Density of states near the Fermi level and work function of films that contain molybdenum

The following 12 films that contain molybdenum were calculated with r2SCAN+rVV10 in VASP 6.6.1, and the table reports their density of states near the Fermi level and work function. The crystal structures used here had previously been relaxed with r2SCAN.

```
crystal          crystal structure    film  DOS within 0.2 eV of the Fermi level (states/eV per atom)  work function (eV)
MoB2(11-20)                 P6/mmm   6.0 Å                                                       0.51               5.381
MoO2(001)                    Fd-3m   6.1 Å                                                       0.35               5.101
MoP2(010)                   Cmc2_1  22.3 Å                                                       0.20               4.902
MoSiC2(11-20)                 P3m1   7.7 Å                                                       0.45               4.652
WMoSi3Ge(010)                 Amm2   4.6 Å                                                       0.55               4.505
TiMoSi2(100)                Pmn2_1   7.9 Å                                                       0.66               4.401
W2MoSi4Ge2(100)               Fmm2   9.2 Å                                                       0.49               4.379
MoB(001)                      Cmcm  10.7 Å                                                       0.59               4.348
TiMoC2(10-10)                 R-3m   5.3 Å                                                       0.49               4.238
Nb2Mo3(100)                   C2/m  19.4 Å                                                       0.61               4.112
TiMoN(110)                  I4_1md   4.4 Å                                                       0.89               3.715
Ti2Mo3(100)                   C2/m  19.0 Å                                                       0.98               3.559
```

There is a general tendency for the density of states near the Fermi level to decrease as the work function increases, with some departures from it. One departure concerns MoB2(11-20) and MoSiC2(11-20). The work function is 5.381 eV for MoB2(11-20) and 4.652 eV for MoSiC2(11-20), while the density of states near the Fermi level is 0.51 states/eV per atom and 0.45 states/eV per atom respectively, so the density of states near the Fermi level of MoB2(11-20) is higher despite the larger work function.

The 4 crystals that contain titanium have a mean density of states near the Fermi level of 0.76 states/eV per atom, compared with 0.47 states/eV per atom for the others. The highest density of states near the Fermi level in the table belongs to Ti2Mo3(100) (0.98 states/eV per atom), and the lowest to MoP2(010) (0.20 states/eV per atom).